### Computed values of net spin moment per atom and band gap for crystals of three elements

The table below lists the net spin moment per atom and band gap of 13 crystals of three elements, all of which I calculated with PBE+U in GPAW. The crystal structures used here had already been relaxed with PBEsol.

```
crystal,net moment per atom (μB),band gap (eV)
ZnCoO2 (Cm),0.000,0.523
InCuF4 (R-3m),0.000,0.000
Li8CrO6 (R-3),0.133,1.548
TaVO4 (P-42_1m),0.333,2.084
CoSb2O6 (P4_2/mnm),0.334,0.203
MnZn5O6 (P3m1),0.414,0.000
TaCrO4 (I4_1md),0.500,3.045
Li2FeO3 (C2/m),0.667,0.000
Co2NF (R3m),0.764,0.000
FeBO3 (R-3c),1.000,1.602
MnCuO2 (C2/m),1.000,0.743
ZnFe5O8 (F-43m),1.714,0.000
MnFeO3 (R3c),1.751,0.000
```

TaVO4 and CoSb2O6 have nearly the same net spin moment per atom (0.333 μB and 0.334 μB), but their band gaps are clearly different, at 2.084 eV and 0.203 eV. Comparing the net spin moment per atom with the band gap, I did not see a consistent pattern in these crystals.